For 11 crystals that contain germanium, the density of states near the Fermi level and Fermi velocity were calculated with VASP at the PBE level. The results are given in the table.

| crystal | structure | DOS within 0.2 eV of the Fermi level (states/eV per atom) | mean Fermi velocity (×10⁵ m/s) |
|---|---|---|---|
| TiGe | R-3m | 0.939 | 3.606 |
| VFeIrGe | F-43m | 0.770 | 1.926 |
| TiVGe2 | Cmmm | 0.716 | 3.038 |
| VGeSnC | Pmm2 | 0.666 | 3.519 |
| TiWGeC | R3m | 0.634 | 4.273 |
| ScRuGe2 | Heusler | 0.576 | 4.140 |
| TiNbGe2 | Cmmm | 0.564 | 4.046 |
| ZrTiGe2 | Cmmm | 0.485 | 3.383 |
| SiGe | P2/c | 0.383 | 10.660 |
| AlCoRuGe | P4mm | 0.359 | 4.191 |
| GePbC2 | R3m | 0.322 | 6.319 |

A tendency is observed for the Fermi velocity to be lower where the density of states near the Fermi level is higher. TiWGeC goes against this: its density of states near the Fermi level is higher than that of ZrTiGe2 (0.634 states/eV per atom against 0.485 states/eV per atom), yet its Fermi velocity is higher (4.273 ×10⁵ m/s against 3.383 ×10⁵ m/s).